## Calculated distance to the site's neighbours and change in volume per atom for point defects in crystals that contain tellurium

Here we look at 9 point defects in crystals that contain tellurium. For each one, the table gives the distance to the site's neighbours and change in volume per atom as calculated with MACE-MPA-0+D3(BJ) using MACE.

| crystal | crystal structure | defect | mean distance to neighbours (Å) | change in volume (%) |
|---|---|---|---|---|
| BiSbTe2Se | P2/m | 12.5% I | 3.199 | 1.3 |
| Bi2Sb2Te5S | Cm | Pb-doped, cell of 30 atoms | 3.182 | 0.7 |
| Sb2TeSe2 | R3m | Br-doped, cell of 35 atoms | 3.030 | 0.7 |
| ZnTe | zinc blende | In-doped, cell of 32 atoms | 2.805 | 0.5 |
| GaInTeSe | P3m1 | I-doped, cell of 32 atoms | 2.788 | -0.1 |
| Zn2HgTe2Se | P3m1 | Mn-doped, cell of 24 atoms | 2.624 | 0.4 |
| Ga4TeSe3 | P3m1 | Br-doped, cell of 32 atoms | 2.581 | -0.8 |
| Hg5Te3Se2 | Imm2 | 20% Al | 2.547 | -1.5 |
| Hf4TeSe7 | Pm | P-doped, cell of 24 atoms | 2.514 | -0.8 |

Looking down the column, BiSbTe2Se with 12.5% I has the largest distance to the site's neighbours in the table (3.199 Å), while P-doped Hf4TeSe7 has the smallest (2.514 Å). Next, compare change in volume per atom and distance to the site's neighbours. In this table, a larger change in volume per atom usually goes along with a larger distance to the site's neighbours. Looking closely, Mn-doped Zn2HgTe2Se and I-doped GaInTeSe do not fit the pattern. The change in volume per atom is 0.4 % for Mn-doped Zn2HgTe2Se and -0.1 % for I-doped GaInTeSe, while the distance to the site's neighbours is 2.624 Å for Mn-doped Zn2HgTe2Se and 2.788 Å for I-doped GaInTeSe, so the distance to the site's neighbours of Mn-doped Zn2HgTe2Se is smaller. Splitting the table into two groups helps. Those that contain antimony, 3 crystals in all, average 3.137 Å in distance to the site's neighbours, compared with 2.643 Å for the rest.